## Crystals that contain tantalum: maximum atomic spin moment and mean nearest-neighbour distance

The maximum atomic spin moment and mean nearest-neighbour distance shown here for 7 crystals that contain tantalum were not measured but calculated, with PBEsol as implemented in VASP. The column for the mean atomic mass was determined by the formula of each compound, not by the calculations.

| crystal | structure | mean atomic mass (u) | max. spin moment of an atom (μB) | mean nearest-neighbour distance (Å) |
|---|---|---|---|---|
| TaV2CrC4 | C2/m | 47.9 | 1.5 | 2.0390 |
| Ti2Ta2Co5Ni | P4mm | 81.1 | 1.1 | 2.5230 |
| TaNb2Co8Mo | R3m | 77.8 | 0.1 | 2.4317 |
| TaVO4 | Cmc2_1 | 49.3 | 1.9 | 1.9371 |
| Ta2VRu3Si3 | Amm2 | 88.9 | 0.3 | 2.4728 |
| Ti3Ta2Co4Cu | P4mm | 80.5 | 1.0 | 2.5639 |
| Dy2TaNbO8 | P2 | 60.6 | 4.8 | 1.9757 |

Among these crystals, TaVO4 had the smallest mean nearest-neighbour distance (1.9371 Å) and Ti3Ta2Co4Cu the largest (2.5639 Å). The mean nearest-neighbour distance and the mean atomic mass tended to rise together: where the mean nearest-neighbour distance was larger, the mean atomic mass was usually higher as well. A comparison of Ti3Ta2Co4Cu and Ta2VRu3Si3 gave a contrary result: Ti3Ta2Co4Cu had a larger mean nearest-neighbour distance (2.5639 Å, against 2.4728 Å for Ta2VRu3Si3), but its mean atomic mass was lower (80.5 u, against 88.9 u).